This page collects the calculated minimum direct gaps of 9 crystals that contain bromine, obtained with LDA in FLEUR. Relaxation of the structures was done earlier with PBE, not with the method used here. Unlike the other columns, the mean atomic mass is taken from the formula.

| crystal | structure | mean atomic mass (u) | minimum direct gap (eV) |
|---|---|---|---|
| Cs2IBr | P4/mmm | 118 | 3.37 |
| K2IBr | P4/mmm | 71 | 2.99 |
| AgBr | rock salt | 94 | 2.14 |
| CsPbBr3 | cubic perovskite | 116 | 1.62 |
| Mg2PBr | P3m1 | 40 | 1.60 |
| RbPbI2Br | P4/mmm | 125 | 1.37 |
| Cs2SnI4Br2 | Imm2 | 117 | 0.35 |
| NaSnIBr2 | P4/mmm | 86 | 0.19 |
| Cs6IBrO2 | P4/mmm | 104 | 0.15 |

There is no clear link between mean atomic mass and minimum direct gap here. The largest minimum direct gap belongs to Cs2IBr at 3.37 eV, the smallest minimum direct gap to Cs6IBrO2 at 0.15 eV.